### The density and mean nearest-neighbour distance of crystals that contain selenium

Here are 9 crystals that contain selenium, each with its density and mean nearest-neighbour distance as calculated using rev-vdW-DF2 in VASP 6.6.1.

| crystal | structure | density (g/cm³) | mean nearest-neighbour distance (Å) |
|---|---|---|---|
| GeSnSe2 | P4mm | 5.604 | 2.7587 |
| SnSe | Cmc2_1 | 6.058 | 2.7543 |
| Cd3HgSe4 | Cm | 6.029 | 2.6680 |
| Zr2TeSeS2 | Pm | 4.949 | 2.6365 |
| Ta3WTe2Se6 | P3m1 | 8.776 | 2.6247 |
| TiSe | NiAs type | 6.191 | 2.5962 |
| TaWSe4 | P-6m2 | 8.831 | 2.5754 |
| TiNbW2Se8 | Pmm2 | 7.434 | 2.5521 |
| TaNbCr2Se8 | Pm | 6.486 | 2.5164 |

- The density spans the range from 4.949 g/cm³ for Zr2TeSeS2 to 8.831 g/cm³ for TaWSe4.
- As a loose trend, the density is lower in those crystals whose mean nearest-neighbour distance is larger.
- The comparison of SnSe with Zr2TeSeS2 goes against the trend. With 2.7543 Å to 2.6365 Å, SnSe has the larger mean nearest-neighbour distance, but with 6.058 g/cm³ to 4.949 g/cm³, its density is the higher of the two.
- The 3 crystals that contain tungsten have a mean density of 8.347 g/cm³, against 5.886 g/cm³ for the rest.